A table of formation energy, density and minimum direct gap for crystals of space group Pm

Each row is one of 14 crystals of space group Pm, and the columns give its formation energy, density and minimum direct gap as calculated with PBEsol using VASP 6.6.1.

| crystal | formation energy (eV/atom) | density (g/cm³) | minimum direct gap (eV) |
|---|---|---|---|
| BiSbTe2S | -0.183 | 6.7 | 0.26 |
| AlGa3SbAs3 | -0.268 | 5.0 | 0.27 |
| HgPb3SeS3 | -0.327 | 6.8 | 1.15 |
| NaCuH2S2 | -0.420 | 2.7 | 1.50 |
| Zn2Pb6Se5S3 | -0.519 | 7.3 | 0.53 |
| ZnCd3Se2S2 | -0.596 | 5.2 | 0.77 |
| ScGa2BN4 | -0.790 | 4.9 | 2.52 |
| YScGa2N4 | -1.076 | 5.1 | 1.93 |
| YAl6GaN8 | -1.320 | 3.9 | 3.26 |
| YAl3N4 | -1.400 | 3.9 | 2.98 |
| Rb4ZnHgCl8 | -1.561 | 3.3 | 3.08 |
| ZnBe3O4 | -2.410 | 4.0 | 3.63 |
| ZrHfPb2O6 | -2.612 | 9.1 | 2.80 |
| Sc2Zn2AlGaO8 | -2.630 | 4.8 | 2.74 |

As a rule, the larger the minimum direct gap, the lower the formation energy, though not without exceptions. One pair that goes against it is YAl6GaN8 (minimum direct gap 3.26 eV, formation energy -1.320 eV/atom) and Sc2Zn2AlGaO8 (minimum direct gap 2.74 eV, formation energy -2.630 eV/atom). YAl6GaN8 has the larger minimum direct gap, yet its formation energy is higher. Among these crystals, Sc2Zn2AlGaO8 has the lowest formation energy (-2.630 eV/atom) and BiSbTe2S the highest (-0.183 eV/atom).